### Results table: work function and mean nearest-neighbour distance of films that contain rhodium

Below are 18 films that contain rhodium with their work function and mean nearest-neighbour distance, as calculated using the unnamed code with r2SCAN.

<table>
<tr><th>crystal</th><th>crystal structure</th><th>film</th><th>work function (eV)</th><th>mean nearest-neighbour distance (Å)</th></tr>
<tr><td>LaRhSi3(100)</td><td>I4mm</td><td>12.7 Å</td><td>3.86</td><td>2.5223</td></tr>
<tr><td>Rh2SiGe(010)</td><td>Pmc2_1</td><td>6.4 Å</td><td>4.38</td><td>2.3114</td></tr>
<tr><td>ThAlRh(10-10)</td><td>P-62m</td><td>6.1 Å</td><td>2.77</td><td>2.6832</td></tr>
<tr><td>ScRh(110)</td><td>CsCl type</td><td>13.5 Å</td><td>4.03</td><td>2.7280</td></tr>
<tr><td>PtRh(10-10)</td><td>R-3m</td><td>3.9 Å</td><td>5.28</td><td>2.6279</td></tr>
<tr><td>Co3Rh2(0001)</td><td>–</td><td>10 Å, Rh at the surface</td><td>5.05</td><td>2.4518</td></tr>
<tr><td>Cu2Rh3Ir(100)</td><td>–</td><td>13 Å, Cu at the surface</td><td>4.78</td><td>2.6165</td></tr>
<tr><td>ThGaRh(10-10)</td><td>P-62m</td><td>12.3 Å</td><td>2.85</td><td>2.7285</td></tr>
<tr><td>MnRhSb(110)</td><td>half-Heusler</td><td>8.5 Å</td><td>4.41</td><td>2.5697</td></tr>
<tr><td>Co3Rh(311)</td><td>Cu3Au type</td><td>4.3 Å</td><td>4.65</td><td>2.3919</td></tr>
<tr><td>RhGe(001)</td><td>P2_13</td><td>4.8 Å</td><td>4.52</td><td>2.4678</td></tr>
<tr><td>PdRh(10-10)</td><td>–</td><td>9 Å, Rh at the surface</td><td>5.30</td><td>2.6570</td></tr>
<tr><td>VRh5Ir3(100)</td><td>–</td><td>8 Å, Ir at the surface</td><td>4.87</td><td>2.5754</td></tr>
<tr><td>V2CoRhGe2(100)</td><td>Pmn2_1</td><td>7.4 Å</td><td>4.68</td><td>2.3235</td></tr>
<tr><td>Rh5Ir(100)</td><td>–</td><td>13 Å, Rh at the surface</td><td>5.07</td><td>2.6551</td></tr>
<tr><td>Na2LiRh3O6(010)</td><td>C2/m</td><td>4.7 Å</td><td>3.65</td><td>2.0638</td></tr>
<tr><td>Pt5Rh(110)</td><td>P4/mmm</td><td>3.9 Å</td><td>5.73</td><td>2.6708</td></tr>
<tr><td>RhP2(100)</td><td>P2_1/c</td><td>5.3 Å</td><td>5.11</td><td>2.2107</td></tr>
</table>

Sorting by mean nearest-neighbour distance does not bring the work functions into any recognisable pattern. Of all entries, ThGaRh(10-10) has the largest mean nearest-neighbour distance at 2.7285 Å, while Na2LiRh3O6(010) has the smallest at 2.0638 Å. Close in mean nearest-neighbour distance (2.6832 Å vs. 2.6570 Å), ThAlRh(10-10) and PdRh(10-10) still differ clearly in work function: 2.77 eV against 5.30 eV.